# Crystals of space group Cc compared by band gaps

For 8 crystals of space group Cc we have calculated the band gaps with PBEsol+D3(BJ), using GPAW, and the results are collected in the following table. Before these calculations were made, the crystal structures had been relaxed with a different method, r2SCAN. Unlike the other columns, the mean atomic mass is not calculated but simply read off from the formula.

<table>
<tr><th>crystal</th><th>mean atomic mass (u)</th><th>band gap (eV)</th></tr>
<tr><td>Cu2SiSe3</td><td>65.35</td><td>0.320</td></tr>
<tr><td>MgZn3O4</td><td>35.56</td><td>1.273</td></tr>
<tr><td>CuGe2As3</td><td>72.26</td><td>0.000</td></tr>
<tr><td>Al3GaSb4</td><td>79.71</td><td>0.721</td></tr>
<tr><td>GaAl3N4</td><td>25.84</td><td>3.195</td></tr>
<tr><td>AlIn2P3</td><td>58.26</td><td>1.351</td></tr>
<tr><td>Mg2GeSnO6</td><td>33.59</td><td>2.085</td></tr>
<tr><td>MgZnSeS</td><td>50.18</td><td>2.175</td></tr>
</table>

On the whole, crystals with a higher mean atomic mass tend to have a smaller band gap, although the trend is not without exceptions. Looking closely, Al3GaSb4 and Cu2SiSe3 do not fit the pattern. The mean atomic mass is 79.71 u for Al3GaSb4 and 65.35 u for Cu2SiSe3, while the band gap is 0.721 eV for Al3GaSb4 and 0.320 eV for Cu2SiSe3, so the band gap of Al3GaSb4 is larger.